Surface energy, work function and mean nearest-neighbour distance for a set of films with (11-20) faces

Calculated with PBE+D3(BJ) in CP2K, the surface energy, work function and mean nearest-neighbour distance of 6 films with (11-20) faces are collected in the table below.

| crystal | crystal structure | film | surface energy (J/m²) | work function (eV) | mean nearest-neighbour distance (Å) |
|---|---|---|---|---|---|
| Sr2Ag2PbAs(11-20) | P-6m2 | 4.7 Å | 0.9 | 3.6 | 2.8876 |
| GaAlSb2(11-20) | R3m | 6.6 Å | 0.7 | 4.7 | 2.6719 |
| Si2GeC(11-20) | R3m | 5.3 Å | 1.5 | 4.9 | 2.0023 |
| CdSiAs2(11-20) | R3m | 6.1 Å | 0.5 | 4.9 | 2.4269 |
| Al3CuAg(11-20) | P3m1 | 6.3 Å | 1.3 | 4.6 | 2.5306 |
| AlGaBiAs(11-20) | R3m | 6.5 Å | 0.6 | 4.6 | 2.5488 |

Crystals with a larger work function mostly have a smaller mean nearest-neighbour distance, though not in every case. Against the tendency, GaAlSb2(11-20) shows a larger work function than Al3CuAg(11-20) (4.7 eV vs. 4.6 eV), while its mean nearest-neighbour distance is larger (2.6719 Å vs. 2.5306 Å).